The table below lists the distance to the site's neighbours and change in volume per atom of 14 potassium-doped crystals that contain oxygen, calculated with r2SCAN in the unnamed plane-wave code.

```json
[
  {"crystal": "Ba6NO3F2", "crystal structure": "C2/m", "defect": "K-doped, cell of 36 atoms", "mean distance to neighbours (Å)": 2.898, "change in volume (%)": -0.02},
  {"crystal": "BaBiO3", "crystal structure": "C2/m", "defect": "K-doped, cell of 30 atoms", "mean distance to neighbours (Å)": 2.944, "change in volume (%)": -1.77},
  {"crystal": "Li2O", "crystal structure": "antifluorite", "defect": "K-doped, cell of 48 atoms", "mean distance to neighbours (Å)": 2.338, "change in volume (%)": 6.45},
  {"crystal": "SrSc2O4", "crystal structure": "Cmcm", "defect": "K-doped, cell of 42 atoms", "mean distance to neighbours (Å)": 2.613, "change in volume (%)": 0.55},
  {"crystal": "SrSiO3", "crystal structure": "cubic perovskite", "defect": "K-doped, cell of 40 atoms", "mean distance to neighbours (Å)": 2.611, "change in volume (%)": -0.14},
  {"crystal": "LiNbO3", "crystal structure": "R-3", "defect": "K-doped, cell of 40 atoms", "mean distance to neighbours (Å)": 2.479, "change in volume (%)": 5.57},
  {"crystal": "Sr2NiTeO6", "crystal structure": "I4/m", "defect": "K-doped, cell of 50 atoms", "mean distance to neighbours (Å)": 2.782, "change in volume (%)": -0.52},
  {"crystal": "SrWO4", "crystal structure": "I4_1/a", "defect": "K-doped, cell of 24 atoms", "mean distance to neighbours (Å)": 2.702, "change in volume (%)": 1.96},
  {"crystal": "BaTe2O6", "crystal structure": "Cmcm", "defect": "K-doped, cell of 36 atoms", "mean distance to neighbours (Å)": 3.056, "change in volume (%)": 0.96},
  {"crystal": "LiO", "crystal structure": "P6_3/mmc", "defect": "K-doped, cell of 32 atoms", "mean distance to neighbours (Å)": 2.297, "change in volume (%)": 11.57},
  {"crystal": "Ba2CaWO6", "crystal structure": "I4/m", "defect": "K-doped, cell of 30 atoms", "mean distance to neighbours (Å)": 3.017, "change in volume (%)": 0.17},
  {"crystal": "Na2H6SeSO10", "crystal structure": "P1", "defect": "K-doped, cell of 40 atoms", "mean distance to neighbours (Å)": 2.663, "change in volume (%)": 5.61},
  {"crystal": "BaMoO3", "crystal structure": "cubic perovskite", "defect": "K-doped, cell of 40 atoms", "mean distance to neighbours (Å)": 2.849, "change in volume (%)": -0.98},
  {"crystal": "RbCOF3", "crystal structure": "P2_1/c", "defect": "K-doped, cell of 48 atoms", "mean distance to neighbours (Å)": 3.113, "change in volume (%)": -1.43}
]
```

On the whole, the change in volume per atom runs against the distance to the site's neighbours: where the distance to the site's neighbours is larger, the change in volume per atom is usually smaller. Compare K-doped BaTe2O6 with K-doped Sr2NiTeO6. The distance to the site's neighbours is 3.056 Å for K-doped BaTe2O6 and 2.782 Å for K-doped Sr2NiTeO6, so it is larger for K-doped BaTe2O6, yet the change in volume per atom of K-doped BaTe2O6, 0.96 %, is larger than the -0.52 % of K-doped Sr2NiTeO6. A comparison of K-doped SrWO4 with K-doped SrSiO3 also runs against the trend. With 2.702 Å against 2.611 Å, K-doped SrWO4 has the larger distance to the site's neighbours, but its change in volume per atom of 1.96 % is larger than that of K-doped SrSiO3, which is -0.14 %. The 3 crystals that contain lithium have a mean distance to the site's neighbours of 2.371 Å, against 2.841 Å for the others.